**Densities of states near the Fermi level of crystals that contain ruthenium**

Table entries give the densities of states near the Fermi level for 12 crystals that contain ruthenium. These values come from AM05 calculations carried out in VASP 6.6.1. Each crystal structure had first been relaxed using PBEsol. Unlike the other columns, the mean atomic mass comes from the formula alone.

```
crystal,structure,mean atomic mass (u),DOS within 0.2 eV of the Fermi level (states/eV per atom)
CoPdRuSi6,Imm2,48.33,0.2
CoNiRuSi6,Imm2,43.02,0.3
Sr2TiRuO6,I4/m,42.02,0.3
Al2NiRu,P4/mmm,53.43,0.4
Al5Ru,Amm2,39.33,0.4
Al5NiRu,R3m,42.10,0.5
RuWO4,Cmmm,58.15,0.5
CoRuB2,I-4m2,45.41,0.5
RuW3N4,P3m1,88.58,0.6
NiPd2RuGe2,P-4m2,86.31,0.8
NiRu,P4/mmm,79.88,1.3
NbCoRu,Imma,84.30,1.4
```

The mean atomic mass and the density of states near the Fermi level tend to increase together. The tendency does not hold for CoPdRuSi6 and Al5Ru: CoPdRuSi6 has the higher mean atomic mass, 48.33 u against 39.33 u, but a lower density of states near the Fermi level, 0.2 states/eV per atom against 0.4 states/eV per atom. The density of states near the Fermi level ranges from 0.2 states/eV per atom for CoPdRuSi6 to 1.4 states/eV per atom for NbCoRu.